Below are 8 crystals that contain iron. The columns give their density of states near the Fermi level, Fermi velocity and net spin moment per atom. These values come from LDA calculations in Quantum ESPRESSO. The geometry of each crystal was first relaxed with PBEsol.

```
crystal   structure  DOS within 0.2 eV of the Fermi level (states/eV per atom)  mean Fermi velocity (×10⁵ m/s)  net moment per atom (μB)
FePd         P4/mmm                                                        0.7                            4.80                     1.608
FeNiPd         Imm2                                                        0.8                            3.64                     1.229
FeNiPdPt       Pmmm                                                        0.9                            3.01                     1.149
FeNiPt2        P2/m                                                        1.0                            3.41                     1.065
Fe2CoPd      P4/mmm                                                        1.0                            3.55                     1.833
FeNiPdPt       P2/m                                                        1.1                            2.94                     1.089
FeNi2Sb     Heusler                                                        1.2                            2.39                     0.783
MnFeCo         P3m1                                                        1.4                            2.87                     0.001
```

Crystals with a higher Fermi velocity mostly have a larger net spin moment per atom as well. This is a tendency, not a strict rule. Compare FePd with Fe2CoPd. The Fermi velocity is higher for FePd, at 4.80 ×10⁵ m/s against 3.55 ×10⁵ m/s. The net spin moment per atom of FePd, 1.608 μB, is nevertheless smaller than that of Fe2CoPd, 1.833 μB.